I used VASP 6.6.1 with PBEsol to calculate the change in volume per atom, substitution energy and density of states near the Fermi level of the 12 point defects in crystals that contain carbon in this table.

| crystal | crystal structure | defect | change in volume (%) | substitution energy (eV) | DOS within 0.4 eV of the Fermi level (states/eV per atom) |
|---|---|---|---|---|---|
| Ti2AlC | P6_3/mmc | Mn-doped, cell of 32 atoms | -1.89 | 1.37 | 0.45 |
| Ta2NbC3 | I4/mmm | P-doped, cell of 30 atoms | 2.91 | 1.62 | 0.34 |
| Ti2NbAs2C | P3m1 | Zr-doped, cell of 24 atoms | 1.53 | -0.08 | 0.59 |
| Ti2CrCN2 | P-3m1 | S-doped, cell of 24 atoms | 3.61 | 0.61 | 0.40 |
| Hf3CN2 | P-3m1 | O-doped, cell of 24 atoms | 0.09 | -1.11 | 0.26 |
| ZrNbC2 | R-3m | Ti-doped, cell of 28 atoms | -0.50 | -0.32 | 0.29 |
| MoCS | Cmc2_1 | Cl-doped, cell of 36 atoms | 0.75 | 2.31 | 0.24 |
| Nb2W3C2N3 | P3m1 | P-doped, cell of 40 atoms | 1.99 | 1.03 | 0.27 |
| TaNb2C3 | P-3m1 | V-doped, cell of 24 atoms | -1.44 | 0.60 | 0.36 |
| NbMo3CN3 | P3m1 | Se-doped, cell of 32 atoms | 4.24 | 3.93 | 0.40 |
| TaNbC2 | P4/mmm | Hf-doped, cell of 32 atoms | 0.58 | -0.93 | 0.33 |
| HfC | rock salt | Ge-doped, cell of 32 atoms | 3.28 | 3.16 | 0.15 |

In this set, knowing the substitution energy of a crystal tells me little about its density of states near the Fermi level. I treat the defects as neutral and take the energies for exchange of atoms with the pure elements.